# Calculated change in volume per atom, distance to the site's neighbours and density of states near the Fermi level for palladium-doped crystals that contain silicon

For 6 palladium-doped crystals that contain silicon, change in volume per atom, distance to the site's neighbours and density of states near the Fermi level were calculated with PBE in the unnamed plane-wave code. The table sums up what came out.

```
crystal     crystal structure                      defect  change in volume (%)  mean distance to neighbours (Å)  DOS within 0.4 eV of the Fermi level (states/eV per atom)
V3Co2NiSi3               P3m1  Pd-doped, cell of 36 atoms                  1.53                            2.496                                                      0.539
Co4RuSi10                Immm  Pd-doped, cell of 30 atoms                  2.21                            2.488                                                      0.393
CoNiPt2Si4                 Pm  Pd-doped, cell of 32 atoms                  1.29                            2.622                                                      0.300
NiPtSi2                Pmn2_1  Pd-doped, cell of 32 atoms                  1.23                            2.667                                                      0.298
Pt2Si3               P6_3/mmc  Pd-doped, cell of 30 atoms                 -0.08                            2.558                                                      0.295
CoCuSi4                  R-3m  Pd-doped, cell of 24 atoms                  1.16                            2.472                                                      0.288
```

Pd-doped V3Co2NiSi3 comes out on top for density of states near the Fermi level with 0.539 states/eV per atom, while Pd-doped CoCuSi4 sits at the bottom with 0.288 states/eV per atom. In most cases a larger change in volume per atom goes along with a higher density of states near the Fermi level. Compare Pd-doped Co4RuSi10 with Pd-doped V3Co2NiSi3: Pd-doped Co4RuSi10 has the larger change in volume per atom, 2.21 % against 1.53 %, and still its density of states near the Fermi level is lower, 0.393 states/eV per atom against 0.539 states/eV per atom.